**Crystals of space group P4/mmm: densities of states near the Fermi level**

For 9 crystals of space group P4/mmm, the table gives the densities of states near the Fermi level as calculated with LDA (VWN) in FLEUR MaX-R8.1. The structures were relaxed beforehand with r2SCAN, a different method. Mean atomic mass is fixed by the formula and is not a result of the calculations. Some of these crystals exist only on paper, and calculations like these cannot tell whether all of them can be made.

```
crystal   DOS within 0.2 eV of the Fermi level (states/eV per atom)  mean atomic mass (u)
TiNbCN                                                        0.388                 41.70
Cd3SnTe4                                                      0.308                120.79
HfNbCN                                                        0.360                 74.35
MgZnAg6                                                       0.272                 92.11
Al5Ag                                                         0.373                 40.46
Cr3Re                                                         1.071                 85.55
BaTaAsO2                                                      0.216                 85.04
ZrNbCN                                                        0.373                 52.54
InTl2Bi3                                                      0.481                191.75
```

The density of states near the Fermi level ranges from 0.216 states/eV per atom for BaTaAsO2 to 1.071 states/eV per atom for Cr3Re. The density of states near the Fermi level says little about the mean atomic mass in this set of crystals. Down the group, the density of states near the Fermi level falls step by step: TiNbCN 0.388 states/eV per atom, ZrNbCN 0.373 states/eV per atom, HfNbCN 0.360 states/eV per atom.